Below are maximum atomic spin moment and maximum gap near the Fermi level of 9 indium vacancies. All values come from PBE calculations run in CP2K 2026.2.

| crystal | crystal structure | defect | max. spin moment of an atom (μB) | max. gap near the Fermi level (eV) |
|---|---|---|---|---|
| CrInH2O4 | Pm | In vacancy, cell of 31 atoms | 2.70 | 0.983 |
| AlGaInN3 | Cm | In vacancy (site 1 of 2), cell of 23 atoms | 0.80 | 0.247 |
| InAlN2 | Pmc2_1 | In vacancy, cell of 31 atoms | 0.74 | 0.591 |
| AlIn3O6 | R3 | In vacancy (site 2 of 3), cell of 39 atoms | 0.57 | 1.095 |
| AlGaIn2O6 | R3 | In vacancy (site 2 of 2), cell of 39 atoms | 0.51 | 1.802 |
| In2CdO4 | spinel | In vacancy, cell of 27 atoms | 0.50 | 0.467 |
| GaInTe2 | – | In vacancy (site 2 of 2), sheet, cell of 35 atoms | 0.29 | 0.970 |
| Sc2InN3 | C2/m | In vacancy, cell of 23 atoms | 0.29 | 1.313 |
| In2CdSe4 | P-42m | In vacancy, cell of 27 atoms | 0.18 | 0.927 |

The maximum atomic spin moment is largest for the In vacancy in CrInH2O4 and smallest for the In vacancy in In2CdSe4, at 2.70 μB and 0.18 μB. In this set, the maximum gap near the Fermi level does not follow the maximum atomic spin moment in any clear way.